### Crystals of two elements and their Poisson's ratio, transverse speed of sound and mean nearest-neighbour distance

Table entries give the Poisson's ratio, transverse speed of sound and mean nearest-neighbour distance for 10 crystals of two elements. These values come from PET-OMat-S calculations carried out in UPET 0.3.1.

```
crystal    structure  Poisson's ratio  transverse speed of sound (km/s)  mean nearest-neighbour distance (Å)
SiC        rock salt           0.1482                               7.8                                 2.03
Si7C              Pm           0.2331                               5.1                                 2.14
V2S5            C2/c           0.2293                               3.5                                 2.19
NaH        rock salt           0.2320                               3.5                                 2.42
Fe3Pd          P-6m2           0.2147                               3.4                                 2.44
ScFe2    cubic Laves           0.2033                               3.3                                 2.60
AlRu       CsCl type           0.2887                               3.5                                 2.60
W6Mo            C2/m           0.2913                               2.8                                 2.75
NaAs          P4/mmm           0.2443                               2.7                                 3.00
PbSe       rock salt           0.2753                               1.7                                 3.11
```

In general, the mean nearest-neighbour distance falls as the transverse speed of sound rises, though not in every case. The tendency does not hold for AlRu and Fe3Pd: AlRu has the higher transverse speed of sound, 3.5 km/s against 3.4 km/s, but a larger mean nearest-neighbour distance, 2.60 Å against 2.44 Å. The transverse speed of sound ranges from 1.7 km/s for PbSe to 7.8 km/s for SiC.